## Computed formation energy, shear modulus and elastic constant C44, crystals of space group R-3m

For 11 crystals of space group R-3m, formation energy, shear modulus and elastic constant C44 were calculated with PET-OMAD-S, using UPET 0.3.1. The results are collected below.

```
crystal,formation energy (eV/atom),shear modulus (GPa),C44 (GPa)
Zr2Nb3N5,-1.4943,126.4,189.0
NbW4,-0.0343,103.3,103.8
Ga2TeS,-0.2831,18.2,18.2
CaZrBi2,-0.5987,25.4,42.7
YSc2In2N5,-1.1192,110.6,100.4
CdIr4,0.1151,132.4,84.5
Sc4ZnGa2Ru,-0.5922,41.7,34.2
BaPb3Se2S2,-0.8922,24.2,40.3
Bi3Sb2Te5,-0.0672,12.3,26.4
Al2CS,-0.4458,119.8,83.6
Rh2W2C,-0.0903,125.4,103.2
```

CdIr4 and Bi3Sb2Te5 mark the two ends of the range in shear modulus, with 132.4 GPa and 12.3 GPa. Most crystals with a higher elastic constant C44 also have a higher shear modulus, with some exceptions. NbW4 and CdIr4 go against this. NbW4 has the higher elastic constant C44 (103.8 GPa against 84.5 GPa), yet its shear modulus, 103.3 GPa, is lower than that of CdIr4, 132.4 GPa.